Exercise: maximum gap near the Fermi level, change in volume per atom and distance to the site's neighbours for a set of point defects in crystals that contain phosphorus

In the table, 9 point defects in crystals that contain phosphorus appear with their maximum gap near the Fermi level, change in volume per atom and distance to the site's neighbours. Each value was calculated with r2SCAN in the unnamed plane-wave code.

| crystal | crystal structure | defect | max. gap near the Fermi level (eV) | change in volume (%) | mean distance to neighbours (Å) |
|---|---|---|---|---|---|
| Zn2PN3 | Cmc2_1 | Sn-doped, cell of 36 atoms | 2.58 | 4.057 | 2.01 |
| ZnSnP2 | I-42d | 25% Br | 0.22 | 3.869 | 2.88 |
| AuPS4 | I-4 | Cd-doped, cell of 24 atoms | 1.33 | 2.763 | 2.56 |
| InP | wurtzite | Sb-doped, cell of 36 atoms | 0.93 | 1.790 | 2.76 |
| Al5As2P3 | I-4m2 | Zn-doped, cell of 50 atoms | 1.67 | -0.053 | 2.44 |
| AlGa5As3P3 | Pm | Si-doped, cell of 24 atoms | 1.25 | -0.105 | 2.40 |
| K4ZnP2 | R-3m | Eu-doped, cell of 28 atoms | 1.08 | -1.636 | 3.60 |
| CdP2 | Pna2_1 | Al-doped, cell of 24 atoms | 1.38 | -1.724 | 2.42 |
| Al2AsP | P3m1 | C-doped, cell of 48 atoms | 1.60 | -2.112 | 2.03 |

The largest maximum gap near the Fermi level in the table belonged to Sn-doped Zn2PN3, at 2.58 eV, while ZnSnP2 with 25% Br had the smallest maximum gap near the Fermi level, at 0.22 eV. The table showed a tendency for the distance to the site's neighbours to be smaller in crystals whose maximum gap near the Fermi level was larger. For Zn-doped Al5As2P3 compared with Si-doped AlGa5As3P3, the tendency was reversed. The maximum gap near the Fermi level was 1.67 eV against 1.25 eV, while the distance to the site's neighbours was 2.44 Å against 2.40 Å, so Zn-doped Al5As2P3 had the larger maximum gap near the Fermi level and still the larger distance to the site's neighbours.